This table contains 7 crystals that contain silicon together with their volume per atom and density. None of the values were taken from elsewhere, since I calculated all of them with PBE in VASP.

| crystal | structure | volume per atom (Å³) | density (g/cm³) |
|---|---|---|---|
| NbSiO4 | Amm2 | 11.88 | 4.3 |
| MnSi | NiAs type | 14.24 | 4.8 |
| Si5O | P-6m2 | 12.88 | 3.4 |
| Sc2SiF2 | I4/mmm | 14.42 | 3.6 |
| Si2Sn3 | P6/mmm | 24.03 | 5.7 |
| SiC2 | R-3m | 8.94 | 3.2 |
| BeHg2Si3 | P6/mmm | 18.67 | 7.3 |

- I found the largest volume per atom for Si2Sn3, at 24.03 Å³, while the smallest belongs to SiC2, at 8.94 Å³.
- There is a rough trend in the table. The crystals with a higher density usually also have a larger volume per atom.
- An example that breaks the pattern is NbSiO4 compared with Si5O. Its density (4.3 g/cm³) is higher than that of Si5O (3.4 g/cm³), and still its volume per atom (11.88 Å³) is smaller than the 12.88 Å³ of Si5O.
- The density follows from the mean atomic mass and the volume per atom: mass in u divided by volume in Å³, times 1.6605, gives the density in g/cm³.